The values of elastic constant C12 and basal-plane product of resistivity and mean free path in the table come from PBEsol calculations in the unnamed code on 11 crystals that contain germanium.

| crystal | structure | C12 (GPa) | basal-plane product of resistivity and mean free path (×10⁻¹⁶ Ω m²) |
|---|---|---|---|
| HfTaV2Ge2 | P4mm | 213.3 | 14.414 |
| Ti2V2SiGe | P4mm | 205.6 | 12.501 |
| NiPtGe | P4/nmm | 182.1 | 26.393 |
| TiVGe2 | P4/mmm | 174.1 | 14.055 |
| TiRu2Ge | P4/mmm | 168.9 | 17.808 |
| ZrTaGe2 | P4/mmm | 164.0 | 14.487 |
| Sc2Ge | P6_3/mmc | 95.7 | 18.967 |
| SrNiGe3 | I4mm | 60.0 | 13.996 |
| SrRhGe3 | I4mm | 54.8 | 21.389 |
| SrGe4 | I4/mmm | 32.5 | 8.666 |
| SrZnCuGe2 | I-4m2 | 27.7 | 17.028 |

In this table, the elastic constant C12 and the basal-plane product of resistivity and mean free path show no clear relation. The mean elastic constant C12 reaches 43.8 GPa among the 4 crystals that contain strontium and 172.0 GPa among the rest.